The table below lists the density and volume per atom of 16 elemental crystals. All values were calculated with RPBE+D4 in VASP.

| crystal | structure | density (g/cm³) | volume per atom (Å³) |
|---|---|---|---|
| Se | P3_121 | 5.7 | 22.90 |
| Ir | fcc | 22.8 | 13.97 |
| Sb | I4/mmm | 7.9 | 25.70 |
| Pt | fcc | 21.5 | 15.05 |
| Mg | P6_3/mmc | 1.7 | 23.26 |
| Ti | fcc | 4.6 | 17.30 |
| Si | diamond | 2.4 | 19.49 |
| Li | bcc | 0.6 | 20.36 |
| Ir | hcp | 22.7 | 14.06 |
| In | bcc | 7.2 | 26.52 |
| Ta | bcc | 16.6 | 18.15 |
| Mo | bcc | 10.4 | 15.37 |
| W | fcc | 19.0 | 16.05 |
| Sb | fcc | 7.9 | 25.45 |
| Re | hcp | 21.2 | 14.59 |
| Ga | C2/c | 6.7 | 17.35 |

The density and the volume per atom move mostly in opposite directions: a higher density usually goes with a smaller volume per atom. Compare Sb (I4/mmm) with Si: although Sb (I4/mmm) has the higher density, 7.9 g/cm³ as opposed to 2.4 g/cm³, its volume per atom (25.70 Å³) is larger than that of Si (19.49 Å³).

Density is the mean atomic mass divided by the volume per atom. For Sb (I4/mmm) the larger volume is outweighed by the heavier atoms, 122 u compared with 28 u for Si, so Sb (I4/mmm) ends up denser. The tendency is broken by In and Li as well. Here the higher density belongs to In, 7.2 g/cm³ as opposed to 0.6 g/cm³, whereas the volume per atom is larger for In (26.52 Å³) than for Li (20.36 Å³). The higher density of In comes from its heavier atoms. Their mean mass is 115 u, while that of Li is 7 u, and this more than makes up for the larger volume per atom of In. The density spans from 0.6 g/cm³ for Li to 22.8 g/cm³ for Ir (fcc).